Each row is one of 10 crystals that contain carbon, and the columns give its Young's modulus, volume per atom, Poisson's ratio and longitudinal speed of sound as calculated with PET-OMat-S using UPET 0.3.1.

```
crystal           Young's modulus (GPa)  volume per atom (Å³)  Poisson's ratio  longitudinal speed of sound (km/s)
CrMoTe2C2 (P2/m)                 150.31                16.689           0.3017                                 5.4
TiSiC2 (Pm)                      175.00                11.887           0.3339                                 8.7
NbVC (P3m1)                      201.72                12.628           0.3377                                 6.7
Mn3GaC (Pm-3m)                   209.59                10.997           0.2752                                 6.0
HfTiC (Cmmm)                     279.22                14.827           0.2287                                 6.0
Hf2Ta2NbCN4 (Cm)                 305.69                11.382           0.3100                                 5.7
HfTiCN (Pm)                      393.43                11.110           0.2312                                 7.0
Ti2VCN2 (I4/mmm)                 426.37                 9.483           0.2349                                 9.6
SiC (wurtzite)                   430.96                10.503           0.1560                                12.0
TaNb2CN2 (Amm2)                  486.72                11.246           0.2338                                 7.5
```

Among these crystals, Ti2VCN2 has the smallest volume per atom (9.483 Å³) and CrMoTe2C2 the largest (16.689 Å³). There is a clear tendency in the table. Crystals whose Young's modulus is higher usually have a volume per atom that is smaller.

Not every pair follows this. For HfTiC and TiSiC2 the Young's modulus is 279.22 GPa and 175.00 GPa, and the volume per atom is 14.827 Å³ and 11.887 Å³, so HfTiC has the higher Young's modulus but the larger volume per atom. Hf2Ta2NbCN4 and Mn3GaC also break the trend. Of the two, Hf2Ta2NbCN4 has the higher Young's modulus, 305.69 GPa compared with 209.59 GPa, yet its volume per atom, 11.382 Å³, is larger than that of Mn3GaC, 10.997 Å³. The 4 crystals that contain nitrogen have a mean volume per atom of 10.805 Å³, the others one of 12.922 Å³. These calculations say nothing about whether each crystal can actually be made. Some exist only on paper.